We calculated the band gaps for 6 crystals of space group C2/c that contain oxygen, using rSCAN in VASP, and collected the results in the table that follows. The crystal structures were relaxed beforehand with PBEsol, and these calculations start from those structures. We didn't calculate the mean atomic mass. You can read it off the chemical formula.

| crystal | mean atomic mass (u) | band gap (eV) |
|---|---|---|
| Li2HfO3 | 40 | 4.998 |
| CeSnO4 | 54 | 2.122 |
| CeHfO4 | 64 | 2.168 |
| SbO2 | 51 | 2.661 |
| LaNbO4 | 49 | 4.052 |
| SrAl4O7 | 26 | 4.471 |

Li2HfO3 comes out with the largest band gap in the table, 4.998 eV, while CeSnO4 has the smallest, 2.122 eV. If you sort by mean atomic mass, the band gaps tend to drop as you go, so a higher mean atomic mass mostly goes with a smaller band gap. Compare Li2HfO3 with SrAl4O7. The mean atomic mass is higher for Li2HfO3 (40 u against 26 u), but the band gap of Li2HfO3 is larger (4.998 eV against 4.471 eV).